# Calculated density, band gap and volume per atom of crystals of three elements

The calculations used AM05 as implemented in SIESTA. They were carried out for 9 crystals of three elements. The table gives the resulting density, band gap and volume per atom. Mean atomic masses come from the formulas alone. No calculation was needed for them.

```
crystal           density (g/cm³)  mean atomic mass (u)  band gap (eV)  volume per atom (Å³)
Ta3MoC4 (Pm-3m)            13.288                 85.86            0.0                  10.7
HfPdSi (Pnma)              11.014                104.33            0.0                  15.7
PbTiO3 (Amm2)               8.123                 60.61            1.9                  12.4
LiMoO2 (R-3m)               6.299                 33.72            0.0                   8.9
CsCu2I3 (Cmcm)              5.034                106.78            2.1                  35.2
Mg4GePb (P4/mmm)            4.273                 62.84            0.0                  24.4
Ca3AsCl3 (Pm-3m)            2.689                 43.07            1.8                  26.6
Mg2PBr (P-6m2)              2.647                 39.87            0.7                  25.0
Na2BrCl (Amm2)              2.468                 40.33            3.7                  27.1
```

No crystal in the table exceeds the density of Ta3MoC4, which is 13.288 g/cm³. None falls below that of Na2BrCl, which is 2.468 g/cm³. Crystals with a higher density mostly have a smaller volume per atom. CsCu2I3 does not fit this pattern when set beside Mg2PBr. Its density is higher, 5.034 g/cm³ against 2.647 g/cm³. Its volume per atom is larger, 35.2 Å³ against 25.0 Å³. Comparison: CsCu2I3 against Mg2PBr. The volume per atom is larger for CsCu2I3. Its mean atomic mass is also larger, 106.78 u against 39.87 u. Density equals mean atomic mass divided by volume per atom. The mass difference is the reason CsCu2I3 is denser.